## Table of maximum shift of a host atom and defect formation energy for point defects in crystals that contain nickel

The table below lists the maximum shift of a host atom and defect formation energy of 10 point defects in crystals that contain nickel, calculated with PBEsol in VASP.

```
crystal      crystal structure                                                defect  max. shift of a host atom (Å)  defect formation energy (eV)
CoNi3Si8                  Pmmm     Co-on-Ni antisite (site 1 of 2), cell of 24 atoms                           0.02                         -0.63
Al4CoNiRu2                R-3m                   Ni-on-Co antisite, cell of 32 atoms                           0.03                         -0.16
NiRhAs                  P4/nmm                          Ni vacancy, cell of 23 atoms                           0.06                          0.49
KIn9Ni2                 P6/mmm  In vacancy (next to 8 In and 2 Ni), cell of 23 atoms                           0.22                          0.58
FeCo2NiB4                 Amm2                      N interstitial, cell of 25 atoms                           0.24                          3.80
ZrZnNi4                  F-43m                   Zn-on-Ni antisite, cell of 24 atoms                           0.07                          0.40
TiAlNi2                Heusler                   Al-on-Ni antisite, cell of 32 atoms                           0.08                          0.93
NiW                     P4/mmm                          Ni vacancy, cell of 31 atoms                           0.10                          2.55
Ni3PdRu4Si4                 Pm            Ru vacancy (site 1 of 4), cell of 23 atoms                           0.24                          1.22
BaNiRuAs2                I-4m2                          Ba vacancy, cell of 24 atoms                           0.17                          2.37
```

Where a crystal has a larger maximum shift of a host atom than another, its defect formation energy is in most cases higher as well. An exception is found for the In vacancy in KIn9Ni2 and the Ni vacancy in NiW: the In vacancy in KIn9Ni2 has the larger maximum shift of a host atom of the two (0.22 Å against 0.10 Å), yet its defect formation energy is lower (0.58 eV against 2.55 eV).

Only neutral defects are considered. Their energies are for atoms exchanged with the pure elements.